### Calculated values of maximum atomic spin moment and distance to the site's neighbours for point defects in crystals that contain oxygen

Using VASP with r2SCAN, I obtained the maximum atomic spin moment and distance to the site's neighbours of 13 point defects in crystals that contain oxygen, listed in the table below.

| crystal | crystal structure | defect | max. spin moment of an atom (μB) | mean distance to neighbours (Å) |
|---|---|---|---|---|
| YVO4 | I4_1/amd | Sn-doped, cell of 36 atoms | 0.13 | 1.93 |
| AlPO4 | C222_1 | Zn-doped, cell of 24 atoms | 0.13 | 1.90 |
| Y2O3 | Ia-3 | Pb-doped, cell of 40 atoms | 0.24 | 2.38 |
| HfO2 | Pca2_1 | 25% Y | 0.25 | 2.30 |
| Al2O3 | C2/m | Pb-doped, cell of 30 atoms | 0.29 | 2.28 |
| K2Al2Sb2O7 | P-3m1 | Sn-doped, cell of 26 atoms | 0.29 | 1.96 |
| PbTiO3 | P4mm | As-doped, cell of 30 atoms | 0.29 | 2.40 |
| ZnO | zinc blende | 6.25% N | 0.30 | 1.94 |
| SiGe3O8 | Cmmm | As-doped, cell of 24 atoms | 0.34 | 2.42 |
| MgZnSiO4 | Cm | Ga-doped, cell of 28 atoms | 0.65 | 1.86 |
| MgZn2Cd3O6 | P3m1 | 25% Cu | 0.71 | 1.98 |
| Zr3SiO8 | Cmmm | Nb-doped, cell of 24 atoms | 0.73 | 2.08 |
| FeCo2O4 | Imma | 12.5% Mn | 4.39 | 2.00 |

Within this set, the maximum atomic spin moment and the distance to the site's neighbours vary without any evident connection. The 3 crystals that contain zinc have a mean distance to the site's neighbours of 1.93 Å, compared with 2.17 Å for the others.